# Results for crystals that contain boron: formation energy, density, density of states near the Fermi level and volume per atom

Each of the 10 crystals that contain boron in the table has its formation energy, density, density of states near the Fermi level and volume per atom listed, as calculated with optB88-vdW in CP2K 2026.2.

| crystal | structure | formation energy (eV/atom) | density (g/cm³) | DOS within 0.2 eV of the Fermi level (states/eV per atom) | volume per atom (Å³) |
|---|---|---|---|---|---|
| InB4N5 | R3m | −0.638 | 4.86 | 0.16 | 7.795 |
| ScB3N4 | Imm2 | −0.641 | 2.58 | 0.16 | 10.716 |
| AlBAsN | Cm | −0.388 | 3.74 | 0.17 | 14.076 |
| InBSb2 | R3m | 0.442 | 5.56 | 0.19 | 27.544 |
| TaNbB2 | P4/mmm | −0.659 | 9.99 | 0.20 | 12.272 |
| ScBN2 | Cmm2 | −0.712 | 2.61 | 0.22 | 13.331 |
| GaBSbN | R3m | 0.061 | 6.03 | 0.22 | 14.889 |
| AlBSbN | Cm | −0.195 | 4.46 | 0.32 | 16.139 |
| GaBSbAs | R3m | 0.222 | 5.42 | 0.41 | 21.224 |
| LaCd2Ru2B | P4/mmm | −0.127 | 8.43 | 0.71 | 18.922 |

The density of states near the Fermi level and the volume per atom tend to rise together: a higher density of states near the Fermi level usually comes with a larger volume per atom. An exception appears with AlBSbN (density of states near the Fermi level 0.32 states/eV per atom, volume per atom 16.139 Å³) and InBSb2 (density of states near the Fermi level 0.19 states/eV per atom, volume per atom 27.544 Å³): the crystal with the higher density of states near the Fermi level, AlBSbN, has the smaller volume per atom. Another case that does not fit is TaNbB2 compared with AlBAsN. With 0.20 states/eV per atom, TaNbB2 has a higher density of states near the Fermi level than AlBAsN with 0.17 states/eV per atom, and still the volume per atom of TaNbB2 (12.272 Å³) is smaller than that of AlBAsN (14.076 Å³). The 6 crystals that contain nitrogen have a mean density of states near the Fermi level of 0.21 states/eV per atom. The others average 0.38 states/eV per atom.

Not all of the crystals listed here are necessarily possible to make, and calculations of this kind cannot tell. Some exist only on paper.